# Single layers that contain sulfur: mean nearest-neighbour distance and energy above the bulk

This table holds calculated mean nearest-neighbour distance and energy above the bulk for 18 single layers that contain sulfur. The method was PET-MAD-S 1.6+D3(BJ), and the program was UPET.

```
crystal       mean nearest-neighbour distance (Å)  energy above the bulk (J/m²)
Mo2TeSe2S                                    2.49                         0.400
SnS2                                         2.57                         0.293
Bi2Te2S                                      3.01                         0.335
SnSeS                                        2.62                         0.294
TiSn4S10                                     2.53                         0.321
AlGa2InS6                                    2.29                         0.469
Mo2TeS3                                      2.45                         0.410
As2S3                                        2.26                         0.290
ZrHf3S8                                      2.54                         0.336
Ga2SeS                                       2.40                         0.302
InS                                          2.52                         0.301
Bi3SbTeSe3S2                                 2.81                         0.356
W2SnSe2S4                                    2.46                         0.399
SiSeS                                        2.37                         0.352
ScAgP2S6                                     2.16                         0.314
WMoTe2S2                                     2.51                         0.487
GeSeS                                        2.47                         0.348
Hf4PtSe2S8                                   2.51                         0.344
```

In this set, the mean nearest-neighbour distance does not follow the energy above the bulk. The 3 crystals that contain molybdenum have a mean energy above the bulk of 0.432 J/m². The rest average 0.337 J/m². Of all entries, WMoTe2S2 shows the highest energy above the bulk, 0.487 J/m². At the other end is As2S3, with 0.290 J/m².